This log entry collects the elastic constant C33 and elastic constant C12 of 9 crystals of two elements, calculated at the SevenNet-l3i5 level in SevenNet.

<table>
<tr><th>crystal</th><th>C33 (GPa)</th><th>C12 (GPa)</th></tr>
<tr><td>RbO3 (I4/mcm)</td><td>28.2</td><td>7</td></tr>
<tr><td>Th2Al (I4/mcm)</td><td>81.7</td><td>74</td></tr>
<tr><td>AlAg2 (I4/mmm)</td><td>114.2</td><td>97</td></tr>
<tr><td>AlCu2 (I4/mmm)</td><td>180.2</td><td>136</td></tr>
<tr><td>Gd2O3 (P-4m2)</td><td>186.2</td><td>102</td></tr>
<tr><td>CoNi4 (I4/m)</td><td>291.0</td><td>155</td></tr>
<tr><td>Fe5Pd (P-6m2)</td><td>312.6</td><td>143</td></tr>
<tr><td>Ga2O3 (R-3c)</td><td>324.3</td><td>164</td></tr>
<tr><td>CoCu (WC type)</td><td>396.0</td><td>173</td></tr>
</table>

The highest elastic constant C33 in the table belongs to CoCu (396.0 GPa), the lowest elastic constant C33 to RbO3 (28.2 GPa). Set side by side, elastic constant C33 and elastic constant C12 mostly move in the same direction, a higher elastic constant C33 going with a higher elastic constant C12. Compared with AlCu2, Gd2O3 has a higher elastic constant C33, 186.2 GPa against 180.2 GPa, and nevertheless a lower elastic constant C12, 102 GPa against 136 GPa. Among the 3 crystals that contain aluminium, the mean elastic constant C33 comes to 125.4 GPa, while the others have a mean of 256.4 GPa.